# Summary of band gap and lattice parameter a in crystals of space group P4/mmm that contain chlorine

Using Quantum ESPRESSO with LDA, we computed the band gap and lattice parameter a of 6 crystals of space group P4/mmm that contain chlorine. The table summarizes the results. Mean atomic mass is set by the formula alone and is not a calculated quantity.

\begin{tabular}{lrrr}
\hline
crystal & mean atomic mass (u) & band gap (eV) & a (Å) \\
\hline
CsLiPb2Cl6 & 77 & 1.6 & 5.50 \\
RbLiPb2Cl6 & 72 & 1.5 & 5.49 \\
KLiPb2Cl6 & 67 & 1.4 & 5.49 \\
Cs2LiSbCl6 & 61 & 0.3 & 5.16 \\
CaMgCl4 & 34 & 3.0 & 4.49 \\
WClO2 & 63 & 0.0 & 3.77 \\
\hline
\end{tabular}

As the lattice parameter a rises, the mean atomic mass mostly rises too, though not in every case. Despite a lattice parameter a of 5.16 Å, larger than the 3.77 Å of WClO2, Cs2LiSbCl6 has a mean atomic mass of 61 u, which is lower than the 63 u of WClO2. Averaged over the 3 entries that contain lead, the lattice parameter a is 5.49 Å. For the rest it is 4.47 Å.

With LDA, calculated band gaps tend to fall below the measured values.